**Table of density of states near the Fermi level and surface energy for films with (100) faces that contain boron**

We calculated the density of states near the Fermi level and surface energy of 15 films with (100) faces that contain boron with PBEsol, using VASP, and list them in the following table.

```
crystal        crystal structure    film  DOS within 0.2 eV of the Fermi level (states/eV per atom)  surface energy (J/m²)
Co3B(100)                   Pnma   7.6 Å                                                      1.010                    3.2
CoB(100)                    Pnma   7.6 Å                                                      0.665                    3.5
FeCoB2(100)               Pmn2_1   4.5 Å                                                      0.652                    3.4
HfTiB2(100)               Pmn2_1   6.2 Å                                                      0.621                    3.2
NiB(100)                    Cmcm   4.3 Å                                                      0.563                    2.9
Ti2BC(100)                P2_1/m   4.4 Å                                                      0.522                    1.9
LaCo2B2(100)              I4/mmm   3.6 Å                                                      0.487                    2.4
CoW2B2(100)                 Immm   9.5 Å                                                      0.468                    4.2
V3B4(100)                   Immm   7.4 Å                                                      0.435                    4.2
ScTaB2(100)               Pmn2_1   6.3 Å                                                      0.417                    2.9
LaNiBP(100)               P4/nmm  12.1 Å                                                      0.382                    1.2
LaNi2B2C(100)             I4/mmm   7.5 Å                                                      0.361                    1.9
In2BAsP2(100)              I-4m2   5.7 Å                                                      0.168                    0.6
AlBP2(100)                  C2/m  17.6 Å                                                      0.156                    0.8
ScBSe3(100)                I-4m2   7.2 Å                                                      0.144                    0.4
```

Across the table, a higher surface energy and a higher density of states near the Fermi level generally occur together. CoW2B2(100) runs against this trend: its surface energy is higher than that of Co3B(100) (4.2 J/m² against 3.2 J/m²), yet its density of states near the Fermi level is lower (0.468 states/eV per atom against 1.010 states/eV per atom). The same kind of exception is seen for V3B4(100) relative to HfTiB2(100). The surface energy of V3B4(100) is higher at 4.2 J/m² versus 3.2 J/m², yet its density of states near the Fermi level of 0.435 states/eV per atom is lower than the 0.621 states/eV per atom found for HfTiB2(100).